# Crystals of space group Pmn2_1: formation energy, maximum atomic spin moment and band gap on the k-point mesh

This table holds calculated formation energy, maximum atomic spin moment and band gap on the k-point mesh for 7 crystals of space group Pmn2_1. The method is PBE+U, and the program is VASP. Gaps under 0.1 eV are given as zero. The column of mean atomic mass follows directly from each formula.

| crystal | formation energy (eV/atom) | max. spin moment of an atom (μB) | gap on the k-point mesh (eV) | mean atomic mass (u) |
|---|---|---|---|---|
| Eu2Pd7P4 | -0.775 | 6.7 | 0.0 | 90.21 |
| RbNbMn3O9 | -2.102 | 3.4 | 0.0 | 34.80 |
| SrCr2O4 | -2.665 | 2.9 | 3.4 | 36.52 |
| LiLuCr2O6 | -2.571 | 2.2 | 0.6 | 38.19 |
| LiYCr2O6 | -2.546 | 2.2 | 0.6 | 29.58 |
| Na3NiAg2O4 | -0.984 | 2.0 | 0.5 | 40.74 |
| CsTi3VO9 | -3.063 | 0.0 | 1.6 | 33.67 |

A higher formation energy tends to go with a smaller band gap on the k-point mesh. SrCr2O4 and CsTi3VO9 break the pattern. The formation energy of SrCr2O4 is higher (-2.665 eV/atom against -3.063 eV/atom), but its band gap on the k-point mesh is larger (3.4 eV against 1.6 eV). Mean band gap on the k-point mesh: 1.5 eV for the 3 crystals that contain chromium, 0.5 eV for the rest.